Band gap and shear modulus for crystals that contain oxygen

The following table contains calculated band gap and shear modulus for 7 crystals that contain oxygen. All calculations used LDA and were run in VASP.

```
crystal        structure  band gap (eV)  shear modulus (GPa)
LaCuO2              R-3m           2.38                   27
Ba6Na2BiSbO12        R-3           2.22                   45
ZnSnO3              C2/m           0.89                   49
SrZr2PbO6           Pmm2           3.41                   63
Ba2ZrPbO6          Fm-3m           2.60                   84
Ca2ZrSnO6         P4/mmm           3.67                   90
IrO2                Pa-3           0.00                  158
```

No clear relation between the shear modulus and the band gap is apparent in this table. A mean band gap of 3.23 eV is found for the 3 crystals that contain zirconium, and a mean of 1.37 eV for all others.